For 11 crystals that contain phosphorus, we calculated the bulk modulus, volume per atom, elastic constant C33 and Poisson's ratio with PET-OMat-S, using UPET 0.3.1. The results are collected in the table below.

\begin{tabular}{lrrrrr}
\hline
crystal & structure & bulk modulus (GPa) & volume per atom (Å³) & C33 (GPa) & Poisson's ratio \\
\hline
Ca4P2O & I4/mmm & 62 & 21.954 & 120.25 & 0.2128 \\
Ga7Sb3P4 & R3m & 57 & 24.631 & 118.31 & 0.2489 \\
Li2P2C & I4/mmm & 21 & 24.168 & 30.94 & 0.3841 \\
AlGa2P2N & I-4m2 & 95 & 17.490 & 143.74 & 0.2501 \\
Ru4SbP & P4mm & 191 & 15.525 & 358.66 & 0.3607 \\
Hf2PN & R-3m & 185 & 14.685 & 339.39 & 0.2516 \\
CdSnP2 & P3m1 & 51 & 26.590 & 98.66 & 0.3116 \\
MgVP2 & P6\_3/mmc & 97 & 16.108 & 153.39 & 0.3149 \\
GaInP2 & P-4m2 & 67 & 23.560 & 103.80 & 0.2657 \\
AlGa2In2P5 & R3m & 68 & 23.036 & 143.59 & 0.2628 \\
NbMnP2 & P-3m1 & 139 & 14.725 & 349.77 & 0.2336 \\
\hline
\end{tabular}

Among these crystals, Li2P2C has the highest Poisson's ratio, 0.3841, and Ca4P2O the lowest, 0.2128. No systematic connection between the Poisson's ratio and the volume per atom is apparent in these results. Although the Poisson's ratio of CdSnP2 (0.3116) is close to that of MgVP2 (0.3149), their volumes per atom differ clearly, at 26.590 Å³ and 16.108 Å³.